## Calculated substitution energy, distance to the site's neighbours and change in volume per atom for point defects in crystals that contain indium

The table lists 12 point defects in crystals that contain indium together with their substitution energy, distance to the site's neighbours and change in volume per atom. All values were calculated with MACE-MPA-0 in MACE.

| crystal | crystal structure | defect | substitution energy (eV) | mean distance to neighbours (Å) | change in volume (%) |
|---|---|---|---|---|---|
| Sc3InN4 | I4/mmm | Hg-doped, cell of 32 atoms | 2.596 | 2.372 | 0.83 |
| TiNbInC | P-6m2 | Cl-doped, cell of 32 atoms | 2.516 | 2.396 | 1.95 |
| GaIn3N4 | P3m1 | C-doped, cell of 32 atoms | 1.829 | 2.153 | 0.26 |
| GaInP2 | P3m1 | Pb-doped, cell of 32 atoms | 1.292 | 2.660 | 0.83 |
| Al2In3Sb4As | Cm | Pb-doped, cell of 30 atoms | 0.716 | 2.922 | 1.01 |
| Sc6In2O | Fm-3m | Cd-doped, cell of 36 atoms | 0.532 | 3.185 | -0.30 |
| AlGaIn2Sb3As | Cm | Sn-doped, cell of 32 atoms | 0.468 | 2.809 | 0.24 |
| Zr3In2Ag3 | Pmm2 | Zn-doped, cell of 32 atoms | 0.292 | 3.020 | -1.34 |
| In2Ag | I4/mcm | Cd-doped, cell of 24 atoms | 0.235 | 3.044 | 1.56 |
| InSb | zinc blende | Cd-doped, cell of 32 atoms | 0.092 | 2.856 | -0.05 |
| InCuF4 | C2/m | Ti-doped, cell of 30 atoms | -3.341 | 1.979 | -1.09 |
| La2ScInO6 | P2_1/c | Zr-doped, cell of 40 atoms | -4.762 | 2.120 | -0.25 |

The distance to the site's neighbours is largest for Cd-doped Sc6In2O (3.185 Å) and smallest for Ti-doped InCuF4 (1.979 Å). The change in volume per atom does not follow the distance to the site's neighbours in any obvious way. Neither one rises or falls with the other across the table. Zn-doped Zr3In2Ag3 and Cd-doped In2Ag have nearly the same distance to the site's neighbours, 3.020 Å and 3.044 Å. Their values of change in volume per atom, however, differ clearly: -1.34 % against 1.56 %.

We treat the defects as neutral. Each energy assumes that atoms are exchanged with the pure elements.